# Calculated formation energy and lattice parameter a of crystals of space group R-3 that contain palladium

Below are 7 crystals of space group R-3 that contain palladium with their formation energy and lattice parameter a. The values come from calculations with MACE-MPA-0, run in MACE. The mean atomic mass was not calculated with the other values. It is taken from the formula.

```
crystal   formation energy (eV/atom)  a (Å)  mean atomic mass (u)
PdPt3Bi8                     -0.2555   9.68                   197
PdPt3Te8                     -0.3158   9.52                   143
PdPt3Sb8                     -0.4397   9.29                   139
Pd2Te3                       -0.3644   7.10                   119
PdPt3Se8                     -0.2361   8.80                   110
Pd3PtSe8                     -0.2685   8.82                    96
Ni6Pd                         0.0265   6.72                    66
```

A larger lattice parameter a goes with a higher mean atomic mass in most cases here. Pd3PtSe8 and Pd2Te3 go against this. The lattice parameter a of Pd3PtSe8 is larger, 8.82 Å against 7.10 Å. Yet its mean atomic mass is lower, 96 u against 119 u. The lattice parameter a is largest for PdPt3Bi8 (9.68 Å) and smallest for Ni6Pd (6.72 Å).